## Poisson's ratio, Drude plasma energy and Debye temperature of crystals that contain antimony

All values in the table are calculated. They cover the Poisson's ratio, Drude plasma energy and Debye temperature of 9 crystals that contain antimony and come from PBEsol runs in the unnamed plane-wave code.

```
crystal                Poisson's ratio  Drude plasma energy (eV)  elastic Debye temperature (K)
InBSbN (R3m)                     0.284                      2.31                          356.1
TaSiSb (P4/nmm)                  0.220                      2.59                          400.9
Sc3Sb2S (P-3m1)                  0.262                      3.29                          351.3
PtSnSb (Pmn2_1)                  0.351                      4.77                          213.6
Mo2SbP (P-6m2)                   0.270                      4.96                          451.4
InNiSb (half-Heusler)            0.328                      5.28                          262.6
NiSb (NiAs type)                 0.309                      6.36                          327.9
InCuAuSb (P3m1)                  0.343                      6.70                          221.6
Ir2Sb (antifluorite)             0.359                      6.80                          268.7
```

On the whole, the Poisson's ratio is higher where the Drude plasma energy is higher. One exception is NiSb, whose Drude plasma energy of 6.36 eV is higher than the 4.77 eV of PtSnSb, whilst its Poisson's ratio, 0.309, is lower than 0.351. The Drude plasma energy ranges from 2.31 eV for InBSbN to 6.80 eV for Ir2Sb.